### Summary of band gap, elastic constant C33 and elastic constant C11 across crystals of space group I4/mmm

The table below gives the band gap, elastic constant C33 and elastic constant C11 of 10 crystals of space group I4/mmm, all calculated with LDA in VASP 6.6.1.

| crystal | band gap (eV) | C33 (GPa) | C11 (GPa) |
|---|---|---|---|
| Li2P2C | 0.8 | 27.79 | 35.71 |
| Ga | 0.0 | 61.90 | 75.70 |
| KNa2BN2 | 2.1 | 92.11 | 92.08 |
| KLi2BN2 | 3.5 | 109.19 | 112.37 |
| Bi2SeO2 | 0.5 | 133.93 | 174.01 |
| KAg2BN2 | 0.0 | 149.77 | 104.09 |
| Mg5SeS4 | 2.4 | 158.33 | 153.93 |
| Sc2SeO2 | 1.1 | 195.24 | 254.79 |
| Al3W2 | 0.0 | 304.87 | 203.07 |
| WSi2 | 0.0 | 587.40 | 464.22 |

Broadly, the higher the elastic constant C11, the higher the elastic constant C33, though the rule is not strict. There are exceptions, such as KLi2BN2 compared with KAg2BN2. The elastic constant C11 is higher for KLi2BN2, at 112.37 GPa rather than 104.09 GPa, and yet the elastic constant C33 is lower, at 109.19 GPa rather than 149.77 GPa. Of all the crystals here, WSi2 has the highest elastic constant C11 (464.22 GPa) and Li2P2C the lowest (35.71 GPa).